CP2K 2026.2 calculations with rev-vdW-DF2 give the density and mean nearest-neighbour distance of the 8 crystals of space group I4/mmm listed here.

```
crystal     density (g/cm³)  mean nearest-neighbour distance (Å)
ZrAu2                 14.33                                 2.91
Sn4PbTe4Se             6.37                                 3.17
HgCl                   7.02                                 2.49
Ba2GeO4                6.41                                 2.18
HgBr                   7.51                                 2.63
HgI                    7.50                                 2.76
HgF                    9.54                                 2.20
NbAl3                  4.50                                 2.72
```

Here the density does not follow the mean nearest-neighbour distance in any evident way. The density is highest for ZrAu2, at 14.33 g/cm³, and lowest for NbAl3, at 4.50 g/cm³.